**Zirconium-doped crystals that contain oxygen: maximum gap near the Fermi level, change in volume per atom, substitution energy and distance to the site's neighbours**

For 7 zirconium-doped crystals that contain oxygen, maximum gap near the Fermi level, change in volume per atom, substitution energy and distance to the site's neighbours were calculated with PBE, using Quantum ESPRESSO 7.5. The table gives the results.

```
crystal	crystal structure	defect	max. gap near the Fermi level (eV)	change in volume (%)	substitution energy (eV)	mean distance to neighbours (Å)
Al2O3	C2/m	Zr-doped, cell of 30 atoms	3.604	3.2	2.36	2.052
Al3InO6	R3	Zr-doped, cell of 40 atoms	3.138	3.0	0.99	2.112
Ba2SrTi3O9	P4mm	Zr-doped, cell of 30 atoms	2.411	2.4	-0.86	2.092
PbTiO3	P4mm	Zr-doped, cell of 30 atoms	2.106	1.5	-0.63	1.925
LaYAl2O6	R32	Zr-doped, cell of 40 atoms	3.922	-0.2	3.38	2.196
LaY2ScO6	R3	Zr-doped, cell of 30 atoms	3.783	-1.4	1.63	2.178
LaNbO4	I4_1/a	Zr-doped, cell of 24 atoms	3.279	-7.4	2.52	2.272
```

Zr-doped LaYAl2O6 has the largest maximum gap near the Fermi level in the table, 3.922 eV. Zr-doped PbTiO3 has the smallest, 2.106 eV. The table shows a tendency: a higher substitution energy goes mostly with a larger maximum gap near the Fermi level. The tendency does not always hold. For Zr-doped LaNbO4, the substitution energy is higher than for Zr-doped LaY2ScO6 (2.52 eV against 1.63 eV), and still its maximum gap near the Fermi level is smaller (3.279 eV against 3.783 eV). Split the table into the 3 crystals that contain lanthanum and the rest. The mean maximum gap near the Fermi level is 3.661 eV in the first group and 2.815 eV in the second.

Energies are for neutral defects, with atoms taken from or given to the pure elements.